**Table of formation energy, volume per atom and density for crystals of space group C2/m**

The table below lists formation energy, volume per atom and density for 16 crystals of space group C2/m. All values were calculated with r2SCAN in the unnamed code.

| crystal | formation energy (eV/atom) | volume per atom (Å³) | density (g/cm³) |
|---|---|---|---|
| In5Ag2 | 0.0431 | 22.9 | 8.2 |
| TiMo6 | -0.0793 | 15.6 | 9.5 |
| Cu3Au5Sn8 | -0.0920 | 21.3 | 10.4 |
| Cu3Au4PdSn4 | -0.1246 | 18.3 | 11.8 |
| CsLuAg8Sb4 | -0.1435 | 23.7 | 8.3 |
| Co3PdSi8 | -0.3669 | 13.2 | 5.3 |
| In2NiPd | -0.3706 | 18.7 | 8.7 |
| Ta2S5 | -0.8390 | 30.0 | 4.1 |
| YSc8Ga2BiN12 | -1.4422 | 11.9 | 5.6 |
| AlInCu2O4 | -1.7466 | 11.8 | 5.9 |
| In2Ge2O7 | -1.8372 | 13.0 | 5.7 |
| Zr3Ti4N7 | -1.8888 | 10.7 | 6.3 |
| Hf3Ti4N7 | -1.9006 | 10.5 | 9.3 |
| HfSiGe2O8 | -2.4841 | 9.6 | 6.9 |
| Li2VO2F | -2.6668 | 8.3 | 3.9 |
| Sr4TiSnO8 | -2.9928 | 14.2 | 5.4 |

Crystals with a higher formation energy mostly have a larger volume per atom as well. It is a tendency, not a strict rule. Compare TiMo6 with Ta2S5. TiMo6 has the higher formation energy of the two, -0.0793 eV/atom against -0.8390 eV/atom. Its volume per atom is still smaller, 15.6 Å³ against 30.0 Å³. Likewise, AlInCu2O4 and Sr4TiSnO8 do not follow it. For formation energy, AlInCu2O4 comes out at -1.7466 eV/atom and Sr4TiSnO8 at -2.9928 eV/atom, so AlInCu2O4 has the higher formation energy. For volume per atom, AlInCu2O4 gives 11.8 Å³ and Sr4TiSnO8 gives 14.2 Å³, so the volume per atom of AlInCu2O4 is smaller. 5 crystals in the table contain oxygen. Their mean formation energy is -2.3455 eV/atom, against -0.6549 eV/atom for the others.